For 9 films that contain nickel we collect here the work function and density of states near the Fermi level, obtained from calculations with vdW-DF-C09 in SIESTA 5.4.2.

| crystal | crystal structure | film | work function (eV) | DOS within 0.2 eV of the Fermi level (states/eV per atom) |
|---|---|---|---|---|
| ZnNiSn2(10-10) | – | 7 Å, Sn at the surface | 4.13 | 0.62 |
| Ga4Ni3(001) | C2/m | 9.3 Å | 4.31 | 0.53 |
| Ni2Cu5(100) | C2/m | 12.4 Å | 4.56 | 0.63 |
| Ni2Pt(100) | Immm | 5.3 Å | 4.59 | 1.94 |
| InNi2Sn(110) | Heusler | 6.7 Å | 4.38 | 0.59 |
| BaNi2P2(100) | I4/mmm | 5.9 Å | 3.00 | 0.62 |
| In2Ni3Bi2(001) | C2/m | 5.1 Å | 4.06 | 0.62 |
| Ni2Cu2Rh(001) | – | 12 Å, Rh at the surface | 4.97 | 1.25 |
| NiS(10-10) | NiAs type | 8.8 Å | 5.29 | 0.74 |

The density of states near the Fermi level spans a range from 0.53 states/eV per atom for Ga4Ni3(001) to 1.94 states/eV per atom for Ni2Pt(100). As a rule, crystals with a higher density of states near the Fermi level also tend to have a larger work function, though the tendency is not strict. A counterexample is provided by BaNi2P2(100) and Ga4Ni3(001). With a density of states near the Fermi level of 0.62 states/eV per atom, BaNi2P2(100) lies above Ga4Ni3(001) at 0.53 states/eV per atom, but its work function, at 3.00 eV, is smaller than the 4.31 eV found for Ga4Ni3(001). With a density of states near the Fermi level of 0.63 states/eV per atom for Ni2Cu5(100) and 0.62 states/eV per atom for BaNi2P2(100), the two crystals are close in this respect, but their work function values of 4.56 eV and 3.00 eV are clearly apart.